Using VASP 6.6.1 with PBEsol, we calculated the density and lattice parameter a of 9 crystals of the Cu3Au type. The table summarizes the values. The mean atomic mass in the table is not a result of the calculations. It follows directly from the formula.

\begin{tabular}{lrrr}
\hline
crystal & density (g/cm³) & mean atomic mass (u) & a (Å) \\
\hline
CsRb3 & 1.8 & 97 & 7.16 \\
Rb3Sr & 1.9 & 86 & 6.71 \\
SrBi3 & 9.6 & 179 & 4.99 \\
Al3Ag & 4.8 & 47 & 4.03 \\
Ir3Os & 22.7 & 192 & 3.83 \\
MnBe3 & 4.1 & 20 & 3.23 \\
ZrH3 & 5.3 & 24 & 3.09 \\
HfH3 & 10.6 & 45 & 3.05 \\
TiH3 & 3.6 & 13 & 2.85 \\
\hline
\end{tabular}

At the upper end of the lattice parameter a values is CsRb3, with 7.16 Å. At the lower end is TiH3, with 2.85 Å. In most cases, a higher mean atomic mass goes together with a larger lattice parameter a. One exception: Ir3Os has a higher mean atomic mass than Rb3Sr (192 u against 86 u), while the lattice parameter a of Ir3Os is smaller (3.83 Å against 6.71 Å). Averaged over the 3 crystals that contain hydrogen, the lattice parameter a is 3.00 Å, compared with 4.99 Å for the rest. The series TiH3 2.85 Å, ZrH3 3.09 Å, HfH3 3.05 Å replaces one element by the next one down its group. The lattice parameter a does not change in a single direction along it.